For 10 crystals that contain niobium, the maximum zone-centre phonon frequency without LO shift and Debye temperature were calculated with PET-MAD-S 1.6 using UPET 0.3.1, and the values are given below.

| crystal | structure | max. phonon at Γ, no LO shift (cm⁻¹) | elastic Debye temperature (K) |
|---|---|---|---|
| NbWC | R3m | 626 | 367.52 |
| Ta2Nb4AsP5 | Cm | 389 | 450.81 |
| Zr2TiNbN4 | P-6m2 | 671 | 737.47 |
| TaNbMo4 | Cmmm | 249 | 369.85 |
| TaNb2VN4 | P3m1 | 716 | 723.82 |
| TaNbC2 | C2/m | 616 | 510.90 |
| NbMoSiC | R3m | 625 | 488.71 |
| TaNbGe4 | F222 | 270 | 421.82 |
| TaNb2Si3C6 | P3m1 | 858 | 631.90 |
| K6NbAsSe8 | R3 | 325 | 140.83 |

Crystals with a higher Debye temperature tend to have a higher maximum zone-centre phonon frequency without LO shift as well. An exception is found in Ta2Nb4AsP5 and NbWC: the Debye temperature of Ta2Nb4AsP5 is higher (450.81 K against 367.52 K), yet its maximum zone-centre phonon frequency without LO shift is lower (389 cm⁻¹ against 626 cm⁻¹). For NbWC and TaNbMo4, the Debye temperatures of 367.52 K and 369.85 K are close, whereas the maximum zone-centre phonon frequencies without LO shift, 626 cm⁻¹ and 249 cm⁻¹, are not. For the 4 entries that contain carbon, the mean maximum zone-centre phonon frequency without LO shift comes to 681 cm⁻¹. The other entries give a mean of 437 cm⁻¹.